The distance to the site's neighbours, change in volume per atom and gap between filled and empty levels of zirconium-doped crystals that contain silicon, as calculated

For 7 zirconium-doped crystals that contain silicon, I calculated the distance to the site's neighbours, change in volume per atom and gap between filled and empty levels with r2SCAN in VASP, and the results are in the table below.

```
crystal     crystal structure                      defect  mean distance to neighbours (Å)  change in volume (%)  gap between filled and empty levels (eV)
MoSi2                  P6_222  Zr-doped, cell of 27 atoms                             2.68                   2.4                                     0.000
ScTaSiGeO8              I-4m2  Zr-doped, cell of 48 atoms                             2.22                   1.4                                     0.000
Hf2SiGeO8                 I-4  Zr-doped, cell of 24 atoms                             2.21                   0.6                                     4.968
TiSiC2                 P6_3mc  Zr-doped, cell of 32 atoms                             2.13                   1.7                                     1.325
Hf2Si3C5                 P3m1  Zr-doped, cell of 40 atoms                             2.12                   0.2                                     1.456
HfSiO4                   Cmmm  Zr-doped, cell of 24 atoms                             2.07                   0.6                                     2.304
Hf2SiSnO8               I-4m2  Zr-doped, cell of 24 atoms                             2.06                   0.6                                     4.186
```

Looking at distance to the site's neighbours, Zr-doped MoSi2 comes out highest at 2.68 Å and Zr-doped Hf2SiSnO8 lowest at 2.06 Å. Broadly speaking, a crystal with a larger distance to the site's neighbours also has a larger change in volume per atom, but the pattern is not strict.

Compare Zr-doped Hf2Si3C5 with Zr-doped Hf2SiSnO8. The distance to the site's neighbours of Zr-doped Hf2Si3C5 is larger (2.12 Å against 2.06 Å), and still its change in volume per atom of 0.2 % is smaller than that of Zr-doped Hf2SiSnO8, which is 0.6 %. A mean distance to the site's neighbours of 2.12 Å holds for the 4 crystals that contain hafnium, compared with 2.34 Å for the others.